The following table gives effective electron mass and band gap for 10 crystals of space group C2/c. The values were obtained with GLLB-SC, as implemented in GPAW. Before these calculations, all structures had been relaxed with PBE. The mean atomic mass is derived from the composition and does not depend on the calculations.

| crystal | electron mass (mₑ) | band gap (eV) | mean atomic mass (u) |
|---|---|---|---|
| Zn2As3I | 0.3 | 1.566 | 80.40 |
| Ca3In2N4 | 0.2 | 2.079 | 45.10 |
| Nb2O5 | 1.6 | 4.814 | 37.97 |
| Ca3Ga2N4 | 0.3 | 3.632 | 35.08 |
| Ca3Al2N4 | 0.4 | 5.082 | 25.58 |
| Li2ZrO3 | 0.9 | 7.038 | 25.52 |
| CaAlF5 | 0.6 | 12.939 | 23.15 |
| Mg3Al2N4 | 0.3 | 4.775 | 20.32 |
| NaMgBO3 | 0.5 | 7.263 | 17.68 |
| Li2CO3 | 2.9 | 8.599 | 12.31 |

Among these crystals, the effective electron mass is largest for Li2CO3, at 2.9 mₑ, and smallest for Ca3In2N4, at 0.2 mₑ. In general, the effective electron mass is larger where the band gap is larger.

The tendency fails for NaMgBO3 and Nb2O5. Although NaMgBO3 has the larger band gap, 7.263 eV against 4.814 eV, its effective electron mass of 0.5 mₑ is smaller than the 1.6 mₑ of Nb2O5. The effective electron mass decreases steadily down the group in the series Ca3Al2N4 0.4 mₑ, Ca3Ga2N4 0.3 mₑ, Ca3In2N4 0.2 mₑ.